**Computed values for crystals that contain germanium: volume per atom and density**

For 10 crystals that contain germanium, the volume per atom and density were calculated with r2SCAN, using VASP, and are collected in the table below. The mean atomic mass is simply worked out from the formula, not obtained from the calculations. Whether every crystal here can be made is not something these calculations answer, and some exist only on paper.

| crystal | mean atomic mass (u) | volume per atom (Å³) | density (g/cm³) |
|---|---|---|---|
| SiGe2SnO8 (Cmmm) | 35 | 9.622 | 6.04 |
| GeSnPb2 (P-4m2) | 151 | 35.248 | 7.13 |
| Ti3TaSi3Ge (Pm) | 60 | 15.108 | 6.61 |
| GeSeS (C2) | 61 | 21.322 | 4.77 |
| Ge2SnO6 (C2/c) | 40 | 13.335 | 4.98 |
| PdPt3Si3Ge (Pm) | 106 | 15.360 | 11.47 |
| Si4Ge5Sn2C (Cm) | 60 | 21.429 | 4.68 |
| ZrAgGe2 (P4/nmm) | 86 | 18.047 | 7.92 |
| SiGe (NiAs type) | 50 | 17.863 | 4.68 |
| GeBiSbSe4 (I-4m2) | 103 | 26.994 | 6.32 |

The volume per atom mostly follows the mean atomic mass: crystals with a higher mean atomic mass generally show a larger volume per atom. The trend does not hold for PdPt3Si3Ge and Si4Ge5Sn2C. Although PdPt3Si3Ge has the higher mean atomic mass, 106 u compared with 60 u, its volume per atom of 15.360 Å³ is smaller than that of Si4Ge5Sn2C, 21.429 Å³. If we take only the 5 crystals that contain silicon, the mean volume per atom is 15.876 Å³. The crystals outside this group give a mean of 22.989 Å³.